This table lists the elastic constant C11 and lattice parameter c of 6 crystals of the CdI2 type. The values were calculated with PET-MAD-S 1.6+D3(BJ) in UPET 0.3.1. The mean atomic mass follows from the formula alone. No calculation was needed for it.

```
crystal  C11 (GPa)   c (Å)  mean atomic mass (u)
HfS2           140  5.8559                    81
HfSe2          117  6.2105                   112
SnS2           132  5.9141                    61
ZrSe2          118  6.1143                    83
PdO2           305  4.1244                    46
SnSe2          107  6.1675                    92
```

Of all crystals in the table, PdO2 has the highest elastic constant C11, at 305 GPa. SnSe2 has the lowest elastic constant C11, at 107 GPa. When the lattice parameter c is larger, the elastic constant C11 is usually lower. One exception can be seen when HfSe2 is compared with SnSe2. HfSe2 has the larger lattice parameter c, 6.2105 Å against 6.1675 Å. But its elastic constant C11 is higher, 117 GPa against 107 GPa. The 3 crystals that contain selenium have a mean elastic constant C11 of 114 GPa. The other crystals have a mean elastic constant C11 of 192 GPa.